Crystals of two elements: band gaps

For 10 crystals of two elements, band gaps were calculated with Elk at the PBE+U level, and the results are collected below. Relaxation of the structures had been done with PBE before this step. As for the mean atomic mass, it is given by the formula rather than computed.

```
crystal,structure,band gap (eV),mean atomic mass (u)
CaF2,fluorite,7.15,26.02
ZnF2,fluorite,3.64,34.46
MgS,zinc blende,3.36,28.18
BeS,zinc blende,3.14,20.54
CdF2,fluorite,2.90,50.14
TiO2,rutile,2.04,26.62
ZnTe,wurtzite,1.33,96.49
ZnO,zinc blende,1.16,40.69
HgF2,fluorite,0.92,79.53
SnO2,rutile,0.63,50.24
```

With some exceptions, the crystals whose band gap is larger show a lower mean atomic mass. For ZnF2 and BeS, things go the other way: ZnF2 leads in band gap with 3.64 eV against 3.14 eV, but its mean atomic mass is higher, at 34.46 u compared with 20.54 u. One more exception appears for ZnTe and SnO2. Even though ZnTe has the larger band gap, 1.33 eV versus 0.63 eV for SnO2, the mean atomic mass of ZnTe is higher, with 96.49 u versus 50.24 u. Along ZnF2 3.64 eV, CdF2 2.90 eV, HgF2 0.92 eV, one element is replaced by the next one down its group, and the band gap goes down at each step. Ranked by band gap, CaF2 stands at the top with 7.15 eV and SnO2 at the bottom with 0.63 eV.